This table collects calculated formation energy, mean nearest-neighbour distance and density for 14 crystals of space group Amm2 that contain silicon. The method throughout is r2SCAN, and the program is VASP. The mean atomic mass is given from the formula of each crystal. No calculation of the structure enters it.

| crystal | formation energy (eV/atom) | mean atomic mass (u) | mean nearest-neighbour distance (Å) | density (g/cm³) |
|---|---|---|---|---|
| Hf3Ti3Si4 | -0.7867 | 79.14 | 2.56 | 8.0 |
| Ti2TaPd3Si3 | -0.7586 | 75.58 | 2.50 | 8.4 |
| SrLaAuSi3 | -0.7283 | 84.63 | 2.68 | 6.1 |
| Zr2HfTiSi8 | -0.5936 | 52.79 | 2.54 | 5.5 |
| ZrTi2TaSi8 | -0.4940 | 49.38 | 2.51 | 5.5 |
| ZrTi2VSi8 | -0.4707 | 38.55 | 2.49 | 4.4 |
| NbSi | -0.3425 | 60.50 | 2.63 | 6.3 |
| ZrTiTa2Si2 | -0.2348 | 92.86 | 2.60 | 9.1 |
| NbWSi2Ge2 | -0.1976 | 79.70 | 2.67 | 8.9 |
| Mn5FeSi2 | -0.1734 | 48.34 | 2.52 | 6.4 |
| HfSi3C4 | -0.1659 | 38.85 | 1.92 | 5.5 |
| PdWMoSi3 | 0.0095 | 78.41 | 2.57 | 9.2 |
| Si22SnC | 0.0793 | 31.19 | 2.26 | 2.6 |
| SiGe6Pb | 0.1356 | 83.88 | 2.49 | 5.7 |

The mean nearest-neighbour distance ranges from 1.92 Å for HfSi3C4 to 2.68 Å for SrLaAuSi3. Broadly, the mean atomic mass follows the mean nearest-neighbour distance: a larger mean nearest-neighbour distance mostly goes with a higher mean atomic mass.

NbSi and SiGe6Pb show an exception. The mean nearest-neighbour distance is larger for NbSi (2.63 Å, against 2.49 Å for SiGe6Pb), yet the mean atomic mass of NbSi is lower: 60.50 u against 83.88 u. A similar mean nearest-neighbour distance does not guarantee a similar mean atomic mass. For Ti2TaPd3Si3 and Mn5FeSi2 the mean nearest-neighbour distance is 2.50 Å and 2.52 Å, while the mean atomic mass is 75.58 u and 48.34 u.